Table of distance to the site's neighbours and density of states near the Fermi level for point defects in crystals that contain copper

We calculated the distance to the site's neighbours and density of states near the Fermi level of 15 point defects in crystals that contain copper with r2SCAN, using the unnamed code, and list them in the following table.

```
crystal	crystal structure	defect	mean distance to neighbours (Å)	DOS within 0.4 eV of the Fermi level (states/eV per atom)
CaCu2O3	Pmmn	16.7% H	1.6343	0.22
LaCuO3	R-3c	Cl-doped, cell of 40 atoms	2.1676	0.26
CuAsS	Pnma	Fe-doped, cell of 24 atoms	2.2980	0.10
Cu2GeSe2S	Imm2	Ga-doped, cell of 30 atoms	2.3883	0.25
SrCu4As2	R-3m	7.14% S	2.4461	0.20
GaCuSe2	P3m1	Zn-doped, cell of 36 atoms	2.4926	0.15
CuRh2Si	Heusler	Ru-doped, cell of 32 atoms	2.5159	0.49
Cu	fcc	6.25% V	2.5685	0.38
NiCu2Ag	P2_1/m	25% Li	2.5846	0.55
TiAlCu2	Heusler	25% V	2.6048	0.44
Cu3AsSe4	I-42m	Br-doped, cell of 32 atoms	2.6466	0.39
NbCuPd6	P4/mmm	Fe-doped, cell of 32 atoms	2.7468	0.64
NiCuPd4Sn2	Pmmm	12.5% Pt	2.7764	0.37
Ni4CuAuSn2	R-3m	25% Fe	2.7854	0.61
ScInCu	P6_3/mmc	Y-doped, cell of 36 atoms	3.1495	0.64
```

For NiCuPd4Sn2 with 12.5% Pt and Ni4CuAuSn2 with 25% Fe, the distance to the site's neighbours is almost the same, 2.7764 Å and 2.7854 Å, whereas the density of states near the Fermi level is clearly different, 0.37 states/eV per atom and 0.61 states/eV per atom. Crystals with a larger distance to the site's neighbours tend to have a higher density of states near the Fermi level as well. Zn-doped GaCuSe2 runs against this trend: its distance to the site's neighbours is larger than that of Cl-doped LaCuO3 (2.4926 Å against 2.1676 Å), yet its density of states near the Fermi level is lower (0.15 states/eV per atom against 0.26 states/eV per atom). The same kind of exception is seen for NiCuPd4Sn2 with 12.5% Pt relative to Ru-doped CuRh2Si. The distance to the site's neighbours of NiCuPd4Sn2 with 12.5% Pt is larger at 2.7764 Å versus 2.5159 Å, yet its density of states near the Fermi level of 0.37 states/eV per atom is lower than the 0.49 states/eV per atom found for Ru-doped CuRh2Si.